## Magnesium vacancies: computed outward shift of the neighbours and maximum shift of a host atom

Collected here are the outward shift of the neighbours and maximum shift of a host atom of 11 magnesium vacancies, as obtained from PET-MAD-S 1.6 calculations in UPET.

```
crystal,crystal structure,defect,mean outward shift of neighbours (Å),max. shift of a host atom (Å)
Mg6GaSb,Pmm2,"Mg vacancy (site 4 of 4), cell of 31 atoms",-0.077,0.4
MgAl3,Cmmm,"Mg vacancy, cell of 31 atoms",-0.070,0.2
LiMg14Sn,Amm2,"Mg vacancy (site 6 of 7), cell of 31 atoms",-0.031,0.1
Ba2MgP2,Ibam,"Mg vacancy, cell of 29 atoms",0.203,0.5
Mg5TeS4,R-3m,"Mg vacancy (site 3 of 3), cell of 29 atoms",0.087,0.3
Sr3Mg2Zr3,P-4m2,"Mg vacancy (8-fold site), cell of 31 atoms",-0.135,0.7
Mg2TeSe,Pmn2_1,"Mg vacancy (next to 1 Se and 3 Te), cell of 31 atoms",-0.190,0.3
MgAgSb,I-4m2,"Mg vacancy, +1.2% biaxial strain in the (001) plane, cell of 23 atoms",-0.096,0.1
MgAl2,P-3m1,"Mg vacancy, cell of 23 atoms",-0.017,0.0
LiMg3Ag4,Im-3m,"Mg vacancy, cell of 31 atoms",-0.097,0.1
MgTe,rock salt,"Mg vacancy, cell of 53 atoms",0.078,0.1
```

At one end of the range lies the Mg vacancy in Sr3Mg2Zr3, with a maximum shift of a host atom of 0.7 Å. At the other lies the Mg vacancy in MgAl2, with 0.0 Å. As far as this table shows, the maximum shift of a host atom cannot be told from the outward shift of the neighbours.